### Crystals of space group Pmm2: computed longitudinal speed of sound, bulk modulus, phonon-limited resistivity at 300 K and electron–phonon coupling constant

For 7 crystals of space group Pmm2, the longitudinal speed of sound, bulk modulus, phonon-limited resistivity at 300 K and electron–phonon coupling constant were calculated with PBEsol using the unnamed code. The values are given below.

| crystal | longitudinal speed of sound (km/s) | bulk modulus (GPa) | resistivity from phonons at 300 K (μΩ cm) | electron–phonon coupling λ |
|---|---|---|---|---|
| PtIrW2 | 5.374 | 346.72 | 12.06 | 0.28 |
| AgPtMo2 | 5.339 | 250.44 | 21.93 | 0.36 |
| HfTa2NbN4 | 6.806 | 323.48 | 25.09 | 0.28 |
| TiTa2NbN4 | 7.451 | 329.62 | 25.21 | 0.27 |
| HfNbN2 | 6.923 | 290.65 | 27.68 | 0.45 |
| AlCuRu2 | 6.015 | 228.30 | 28.07 | 0.51 |
| HfTi2MoN4 | 7.663 | 305.42 | 34.97 | 0.42 |

Electron–phonon coupling constant and bulk modulus run roughly against each other: the crystals with a larger electron–phonon coupling constant mostly have a lower bulk modulus. Exceptions exist, such as PtIrW2 compared with TiTa2NbN4. The electron–phonon coupling constant of PtIrW2 (0.28) is larger than that of TiTa2NbN4 (0.27), but its bulk modulus (346.72 GPa) is higher than 329.62 GPa. The mean bulk modulus is 312.29 GPa for the 4 crystals that contain nitrogen and 275.15 GPa for all others in the table.